**Table of mean nearest-neighbour distance, maximum zone-centre phonon frequency without LO shift and minimum optical phonon frequency across crystals of three elements**

Using PBEsol in VASP, we computed the mean nearest-neighbour distance, maximum zone-centre phonon frequency without LO shift and minimum optical phonon frequency of 8 crystals of three elements. The table summarizes what came out.

\begin{tabular}{lrrr}
\hline
crystal & mean nearest-neighbour distance (Å) & max. phonon at Γ, no LO shift (cm⁻¹) & min. optical phonon at Γ (cm⁻¹) \\
\hline
MgHfN2 (I4\_1/amd) & 2.18 & 566.0 & 134.12 \\
Rb2SiF6 (Fm-3m) & 2.00 & 717.5 & 68.47 \\
Al4Sb3As (P-43m) & 2.57 & 348.4 & 64.30 \\
Pd2SiGe (P2\_1) & 2.48 & 329.7 & 61.48 \\
WMoGe (P3m1) & 2.68 & 241.3 & 53.72 \\
Rb2AgI3 (P-3m1) & 3.33 & 109.8 & 33.30 \\
In6SbAs5 (P3m1) & 2.65 & 222.1 & 21.32 \\
TiPb2O4 (I4/mmm) & 2.12 & 508.0 & -110.90 \\
\hline
\end{tabular}

Of the crystals listed, Rb2AgI3 has the largest mean nearest-neighbour distance (3.33 Å) and Rb2SiF6 has the smallest mean nearest-neighbour distance (2.00 Å). In most rows, a larger mean nearest-neighbour distance is paired with a lower maximum zone-centre phonon frequency without LO shift. Treat this as a tendency, not a rule. A counterexample: MgHfN2 (mean nearest-neighbour distance 2.18 Å, maximum zone-centre phonon frequency without LO shift 566.0 cm⁻¹) and TiPb2O4 (mean nearest-neighbour distance 2.12 Å, maximum zone-centre phonon frequency without LO shift 508.0 cm⁻¹). The mean nearest-neighbour distance of MgHfN2 is larger, yet its maximum zone-centre phonon frequency without LO shift is higher. A reminder for anyone new to these tables: phonon frequencies printed as negative numbers are imaginary frequencies. Their presence tells us that the structure is not stable in this form.